I ran PBEsol calculations in VASP for 13 crystals that contain germanium, and the table collects their formation energy and density of states near the Fermi level.

| crystal | structure | formation energy (eV/atom) | DOS within 0.2 eV of the Fermi level (states/eV per atom) |
|---|---|---|---|
| ThCu2Ge2 | I4/mmm | -0.5322 | 0.366 |
| CaGe2Sn2 | P-3m1 | -0.2462 | 0.278 |
| CoNi2Ge6 | I4/mmm | -0.2338 | 0.342 |
| Ni3Pt2Si3Ge2 | P3m1 | -0.1444 | 0.460 |
| Fe3MoGe4 | R3 | -0.1324 | 0.974 |
| Si7Ge | R-3m | 0.0054 | 0.444 |
| TaVGe | P3m1 | 0.0823 | 0.685 |
| Si3GeC2 | Imm2 | 0.0916 | 0.133 |
| NbSi3Ge2C2 | P3m1 | 0.0947 | 0.277 |
| Si8GeC | R3m | 0.1987 | 0.092 |
| Ge5SnPb4 | Imm2 | 0.2376 | 0.147 |
| SiGe3Pb2 | P3m1 | 0.2569 | 0.134 |
| Si3Ge3C2 | Cm | 0.3457 | 0.124 |

Of all entries, Fe3MoGe4 has the highest density of states near the Fermi level, at 0.974 states/eV per atom, and Si8GeC has the lowest, at 0.092 states/eV per atom. Crystals with a higher density of states near the Fermi level mostly have a lower formation energy, though not in every case.

One exception is TaVGe: its density of states near the Fermi level is higher than that of CaGe2Sn2 (0.685 states/eV per atom against 0.278 states/eV per atom), yet its formation energy is higher (0.0823 eV/atom against -0.2462 eV/atom). The 4 crystals that contain carbon have a mean density of states near the Fermi level of 0.157 states/eV per atom. The others average 0.426 states/eV per atom.